# Calculated volume per atom and density of crystals of space group P-62m

Calculations with PET-OMat-S in UPET 0.3.1 give the volume per atom and density of the 10 crystals of space group P-62m collected in the table. The mean atomic mass needs no calculation of this kind, since it follows from the formula alone.

```
crystal      volume per atom (Å³)  mean atomic mass (u)  density (g/cm³)
Sc6NiTe2                     21.8                    65              4.9
Zr12MnNiTe4                  21.4                    95              7.4
Zr3Co3SiGe2                  15.3                    69              7.5
Co2P                         10.7                    50              7.7
CrFePd2P2                    13.8                    64              7.7
NiRuSi                       12.5                    63              8.3
ZrRuC                        12.8                    68              8.8
AlAg5                        17.4                    94              9.0
CoRhAs                       14.0                    79              9.4
Hf6Ga2Fe                     19.3                   141             12.1
```

- Of all the crystals listed, Sc6NiTe2 has the largest volume per atom (21.8 Å³) and Co2P the smallest (10.7 Å³).
- By and large, volume per atom and mean atomic mass rise together in this table, with a larger volume per atom usually meaning a higher mean atomic mass.
- An exception is Sc6NiTe2: its volume per atom is larger than that of AlAg5 (21.8 Å³ against 17.4 Å³), yet its mean atomic mass is lower (65 u against 94 u).
- Averaged over the 3 crystals that contain nickel, the volume per atom is 18.6 Å³. Over the remaining crystals it is 14.8 Å³.